The table below lists the maximum shift of a host atom and density of states near the Fermi level of 13 point defects in crystals that contain silicon, calculated with PBEsol in VASP.

| crystal | crystal structure | defect | max. shift of a host atom (Å) | DOS within 0.4 eV of the Fermi level (states/eV per atom) |
|---|---|---|---|---|
| NiCuSi | half-Heusler | Cu vacancy, cell of 23 atoms | 0.95 | 0.455 |
| Co3NiSi8 | Cmmm | Si interstitial, cell of 25 atoms | 1.92 | 0.246 |
| NiPdSi4 | R-3m | Ni vacancy, cell of 23 atoms | 0.34 | 0.324 |
| PdRuSi4 | R-3m | Pd-on-Ru antisite, cell of 24 atoms | 0.05 | 0.266 |
| Si3C | P-4m2 | C interstitial, cell of 33 atoms | 0.68 | 0.167 |
| Ni3Si | P4/mmm | Ni vacancy (site 2 of 2), +2% biaxial strain in the (001) plane, cell of 31 atoms | 0.05 | 0.556 |
| Hf2PtIrSi2 | Pmc2_1 | Si interstitial, cell of 25 atoms | 0.41 | 0.332 |
| Ti3TaSi4 | Pmmm | Si vacancy (site 2 of 2), cell of 31 atoms | 0.12 | 0.650 |
| CoNiSi4 | P4/mmm | Co-on-Ni antisite, cell of 24 atoms | 0.03 | 0.222 |
| TiNbSi4 | Amm2 | Nb-on-Ti antisite, cell of 30 atoms | 0.04 | 0.413 |
| CoNi3Si8 | Pmmm | Co-on-Ni antisite (site 2 of 2), cell of 24 atoms | 0.02 | 0.177 |
| CeFeSi | P4/nmm | Ce-on-Fe antisite, cell of 24 atoms | 0.36 | 2.207 |
| WSiC2 | R3m | C-on-Si antisite, cell of 28 atoms | 0.35 | 0.375 |

In this set of crystals, the density of states near the Fermi level does not follow the maximum shift of a host atom in any clear way. The maximum shift of a host atom ranges from 0.02 Å for the Co-on-Ni antisite in CoNi3Si8 to 1.92 Å for the Si interstitial in Co3NiSi8.